The substitution energy, change in volume per atom and distance to the site's neighbours given below for 9 point defects in crystals that contain titanium come from calculations with MACE-MPA-0 in MACE 0.3.16.

```
crystal	crystal structure	defect	substitution energy (eV)	change in volume (%)	mean distance to neighbours (Å)
Ti2Zn3Ge3	C2/m	Ga-doped, cell of 24 atoms	-0.284	0.26	2.8258
Ti3SeS2	Cm	Zr-doped, cell of 36 atoms	-0.060	1.37	2.5971
Ti4SN4O	Cm	C-doped, cell of 30 atoms	2.799	-0.48	1.9448
Ba2HfTiO6	Fm-3m	Rb-doped, cell of 40 atoms	3.641	-0.23	2.9527
Ti7TaSi8	Pmmm	Nb-doped, cell of 32 atoms	0.387	0.92	2.7916
ZrTi4N5	I4/m	O-doped, cell of 30 atoms	-1.755	0.55	2.2700
Ti3CN2	P-3m1	S-doped, cell of 24 atoms	2.271	4.50	2.3170
HfTi2C3	P-3m1	Sc-doped, cell of 24 atoms	1.033	-0.17	2.2950
Hf3TiO8	I-42m	Bi-doped, cell of 24 atoms	8.085	4.65	2.3630
```

Of all the crystals listed, Bi-doped Hf3TiO8 has the highest substitution energy (8.085 eV) and O-doped ZrTi4N5 the lowest (-1.755 eV). Across this set, knowing the substitution energy of a crystal says little about its distance to the site's neighbours. Averaged over the 3 crystals that contain oxygen, the substitution energy is 4.842 eV, whereas the remaining crystals average 0.265 eV.